For 15 crystals that contain phosphorus, the mean nearest-neighbour distance, transverse speed of sound, longitudinal speed of sound and density were calculated with PBE+D3 using CP2K, and the results are given below.

```
crystal             mean nearest-neighbour distance (Å)  transverse speed of sound (km/s)  longitudinal speed of sound (km/s)  density (g/cm³)
AlTlAsP (P3m1)                                     2.51                               2.3                               4.188             5.51
In2SbP (P-4m2)                                     2.67                               2.1                               3.949             5.15
Ga3In2As4P (R3m)                                   2.48                               2.6                               4.545             5.10
P2Se3 (R-3m)                                       2.57                               2.3                               3.909             4.69
NaLaPI (P4/mmm)                                    3.00                               2.5                               4.305             4.51
Al2Ga3Sb3P2 (Imm2)                                 2.48                               2.9                               4.911             4.45
AlIn2AsP2 (P3m1)                                   2.49                               2.7                               4.976             4.34
AlGa2As2P (I-4m2)                                  2.43                               3.2                               5.500             4.29
AlInAsP (P3m1)                                     2.49                               2.8                               5.121             4.19
Al4Sb2AsP (Pm)                                     2.49                               3.1                               5.471             3.71
Al5GaAsPN4 (P3)                                    1.99                               4.5                               7.881             3.66
AlInP2 (R3m)                                       2.42                               3.2                               5.800             3.65
Al3SbAsP (P3m1)                                    2.46                               3.3                               5.749             3.51
Al3As2P (P3m1)                                     2.42                               3.6                               6.370             3.25
Al2AsP (R3m)                                       2.40                               3.8                               6.700             3.03
```

As a tendency, the transverse speed of sound was higher for crystals with a higher longitudinal speed of sound. One exception was In2SbP: its longitudinal speed of sound was higher than that of P2Se3 (3.949 km/s against 3.909 km/s), yet its transverse speed of sound was lower (2.1 km/s against 2.3 km/s). Of the entries, 11 contain aluminium. Their mean longitudinal speed of sound was 5.697 km/s, compared with 4.177 km/s for the others. Al5GaAsPN4 had the highest longitudinal speed of sound in the table (7.881 km/s), and P2Se3 had the lowest longitudinal speed of sound (3.909 km/s).

It was not shown by calculations of this kind that all of these crystals can be made, and some exist only on paper.